## Computed longitudinal speed of sound and minimum optical phonon frequency across crystals that contain silicon

I run PET-MAD-S 1.6 calculations in UPET for 16 crystals that contain silicon, and the table shows the resulting longitudinal speed of sound and minimum optical phonon frequency.

| crystal | longitudinal speed of sound (km/s) | min. optical phonon at Γ (cm⁻¹) |
|---|---|---|
| WSi2 (I4/mmm) | 6.65 | 273.98 |
| HfPtSi (half-Heusler) | 4.70 | 183.44 |
| MoSiC2 (R3m) | 8.19 | 178.29 |
| TiWSiC (R3m) | 6.14 | 175.93 |
| TiNb2Si2 (P4/mbm) | 7.07 | 156.17 |
| Ti3TaSi4 (Pm) | 6.82 | 136.40 |
| TiTa2Si6 (C222) | 6.63 | 128.25 |
| HfSiSe (P4/nmm) | 4.37 | 89.81 |
| SiSnC (P3m1) | 6.19 | 77.84 |
| TiPdSi2 (P2_1/m) | 5.33 | 74.99 |
| Si2As2O (Cmc2_1) | 4.67 | 74.89 |
| MgSiSbAs (I2_12_12_1) | 4.74 | 70.97 |
| La2Pd3IrSi4 (P4mm) | 4.58 | 69.75 |
| LuRu3Si2 (P6/mmm) | 5.92 | 66.88 |
| CdCu2SiTe4 (Aem2) | 3.56 | 32.24 |
| Hf4Si3Ge (P2/m) | 4.16 | -132.67 |

I see a tendency for the longitudinal speed of sound to be higher in crystals whose minimum optical phonon frequency is higher. HfSiSe and LuRu3Si2 go against this: HfSiSe has the higher minimum optical phonon frequency (89.81 cm⁻¹ against 66.88 cm⁻¹), yet its longitudinal speed of sound is lower, 4.37 km/s against 5.92 km/s.

One more counterexample involves TiTa2Si6 and HfPtSi. For TiTa2Si6 the minimum optical phonon frequency is 128.25 cm⁻¹, and for HfPtSi it is 183.44 cm⁻¹, so HfPtSi has the higher minimum optical phonon frequency, but the longitudinal speed of sound of HfPtSi (4.70 km/s) is lower than that of TiTa2Si6 (6.63 km/s). The mean longitudinal speed of sound is 6.84 km/s among the crystals that contain carbon (there are 3) and 5.32 km/s among the others. MoSiC2 has a longitudinal speed of sound of 8.19 km/s and TiWSiC one of 6.14 km/s, although their minimum optical phonon frequency is almost the same (178.29 cm⁻¹ and 175.93 cm⁻¹). Of all the crystals here, MoSiC2 comes out with the highest longitudinal speed of sound (8.19 km/s), while CdCu2SiTe4 has the lowest (3.56 km/s). In this table, a negative frequency stands for an imaginary one. Wherever a negative value shows up, the structure is not stable in this form. The calculations do not tell us whether every one of these crystals can be made, and some are known only on paper.